We computed the electron mean free path at 300 K, density and basal-plane phonon-limited resistivity at 300 K of 18 crystals of space group P6_3/mmc with PBEsol in the unnamed code. The values are listed below.

| crystal | electron mean free path at 300 K (nm) | density (g/cm³) | basal-plane phonon-limited resistivity at 300 K (μΩ cm) |
|---|---|---|---|
| Ag3Au | 35.44 | 12.900 | 3 |
| Ti2InC | 18.63 | 6.300 | 9 |
| VRh3 | 9.76 | 11.300 | 12 |
| V2AlC | 7.99 | 5.003 | 13 |
| Hf2GaC | 10.63 | 11.444 | 13 |
| V2GaC | 6.79 | 6.577 | 15 |
| Ti2AlN | 8.69 | 4.411 | 17 |
| Ni3Sn | 13.03 | 9.853 | 17 |
| ScP | 21.67 | 3.419 | 17 |
| Cu3Ir | 5.88 | 13.126 | 17 |
| Nb2InC | 7.46 | 8.381 | 18 |
| V2SnC | 4.61 | 7.342 | 20 |
| ZrAlNi2 | 5.02 | 6.863 | 21 |
| Ti2AlB | 3.80 | 3.766 | 25 |
| Ru3Mo | 4.22 | 12.027 | 25 |
| Zr2HfC | 8.13 | 8.651 | 27 |
| Hf2RuC | 3.45 | 13.207 | 44 |
| Ta2Al3Rh | 4.01 | 10.027 | 62 |

In this table, the electron mean free path at 300 K and the density show no clear relation to each other. If the table is split into the 3 crystals that contain titanium and the others, the mean density is 4.826 g/cm³ for the first group and 9.341 g/cm³ for the second.